This table covers 10 crystals with the hcp structure. The density of states near the Fermi level and Fermi velocity shown for each were computed with PBEsol, and the runs were done in Elk.

| crystal | DOS within 0.2 eV of the Fermi level (states/eV per atom) | mean Fermi velocity (×10⁵ m/s) |
|---|---|---|
| Sm | 8.907 | 0.607 |
| Tm | 8.755 | 0.441 |
| Sc | 1.938 | 2.368 |
| Lu | 1.626 | 3.123 |
| Ta | 1.250 | 4.966 |
| Zr | 1.010 | 2.937 |
| Re | 0.783 | 5.166 |
| Os | 0.580 | 7.983 |
| Mg | 0.412 | 9.913 |
| Zn | 0.187 | 14.886 |

The density of states near the Fermi level spans from 0.187 states/eV per atom for Zn to 8.907 states/eV per atom for Sm. As a rule, the Fermi velocity is lower where the density of states near the Fermi level is higher, with some exceptions. One exception is Sm, with a density of states near the Fermi level of 8.907 states/eV per atom and a Fermi velocity of 0.607 ×10⁵ m/s, compared with Tm, with a density of states near the Fermi level of 8.755 states/eV per atom and a Fermi velocity of 0.441 ×10⁵ m/s. Its density of states near the Fermi level is higher, but its Fermi velocity is higher.